### Gap between filled and empty levels and maximum shift of a host atom of point defects in crystals that contain chlorine

We report the gap between filled and empty levels and maximum shift of a host atom of 16 point defects in crystals that contain chlorine. The values were obtained from r2SCAN calculations in the unnamed code.

| crystal | crystal structure | defect | gap between filled and empty levels (eV) | max. shift of a host atom (Å) |
|---|---|---|---|---|
| KCl | Immm | Cl vacancy, −1% biaxial strain in the (110) plane, cell of 31 atoms | 0.72 | 0.0 |
| SrCl2 | fluorite | Sr vacancy, cell of 23 atoms | 0.00 | 0.1 |
| NaScNCl | R3m | N vacancy, cell of 51 atoms | 0.46 | 0.1 |
| Li5BrCl4 | I4/mmm | Br-on-Cl antisite (site 1 of 2), cell of 50 atoms | 6.61 | 0.1 |
| LaCl3 | P6_3/m | Cl vacancy, cell of 23 atoms | 0.49 | 0.1 |
| La2SbClF2 | P4mm | F vacancy, cell of 23 atoms | 0.35 | 0.2 |
| BaSrBiCl | P4/mmm | H interstitial, cell of 33 atoms | 0.00 | 0.4 |
| TlCl | rock salt | Cu interstitial, cell of 33 atoms | 0.00 | 0.4 |
| ThCs2Cl6 | P-3m1 | Cl interstitial, cell of 28 atoms | 0.00 | 0.5 |
| Rb2SnBr3Cl3 | Fmm2 | Cl interstitial, cell of 37 atoms | 0.61 | 0.5 |
| Cu3TeS3Cl | R3m | Te vacancy, cell of 31 atoms | 0.00 | 0.5 |
| ThCl4 | I4_1/amd | Th vacancy, cell of 29 atoms | 2.04 | 0.6 |
| TiGaCl6 | – | Ti vacancy, sheet, cell of 31 atoms | 2.21 | 1.0 |
| Cs2PtCl6 | Fm-3m | Pt vacancy, cell of 35 atoms | 1.37 | 1.1 |
| Cs2InAgBr3Cl3 | Fmm2 | In interstitial, cell of 31 atoms | 0.00 | 1.1 |
| Na3Ag2Cl5 | Immm | Na interstitial, cell of 31 atoms | 0.00 | 3.5 |

Averaged over the 3 crystals that contain bromine, the gap between filled and empty levels is 2.41 eV, against 0.59 eV for the rest. In this table, the maximum shift of a host atom and the gap between filled and empty levels show no clear relation.